The table below gives the formation energies of 10 crystals that contain aluminium, calculated with PBE in CP2K. The column of mean atomic mass follows directly from each formula rather than from the calculations.

| crystal | structure | mean atomic mass (u) | formation energy (eV/atom) |
|---|---|---|---|
| AlTl3 | P4/mmm | 160.03 | 0.15 |
| AlTlH4 | P4/mmm | 39.23 | 0.13 |
| Al2GaSb3 | Cmcm | 81.49 | 0.10 |
| AlCoMo | P31m | 60.62 | 0.02 |
| TiAlCo | P3m1 | 44.59 | -0.10 |
| AlNi2Cu2 | I4/mmm | 54.29 | -0.26 |
| Al5Co2 | P6_3/mmc | 36.11 | -0.44 |
| Al3Ga3PN5 | P3m1 | 32.59 | -0.77 |
| Al5Co2Ir3 | C2/m | 82.94 | -0.77 |
| CsAlTeS | Pmm2 | 79.89 | -0.82 |

Within this set of crystals, the mean atomic mass cannot be read off from the formation energy. The values of formation energy span the interval between CsAlTeS, with -0.82 eV/atom, and AlTl3, with 0.15 eV/atom.